Crystals of the CsCl type with their computed volume per atom and net spin moment per atom

The table below lists the volume per atom and net spin moment per atom of 9 crystals of the CsCl type. All values were calculated with AM05 in Quantum ESPRESSO.

| crystal | volume per atom (Å³) | net moment per atom (μB) |
|---|---|---|
| MnHg | 16.89 | 1.8 |
| MnAu | 15.38 | 0.0 |
| MnPd | 14.40 | 2.2 |
| FeRh | 13.00 | 2.1 |
| CoPt | 12.99 | 1.2 |
| MnZn | 12.56 | 1.4 |
| AlFe | 11.45 | 0.3 |
| VFe | 11.36 | 0.4 |
| FeCo | 10.89 | 2.2 |

The largest volume per atom in the table belongs to MnHg, at 16.89 Å³. At the other end, FeCo has the smallest volume per atom, at 10.89 Å³. In this table the net spin moment per atom and the volume per atom show no clear relation to each other.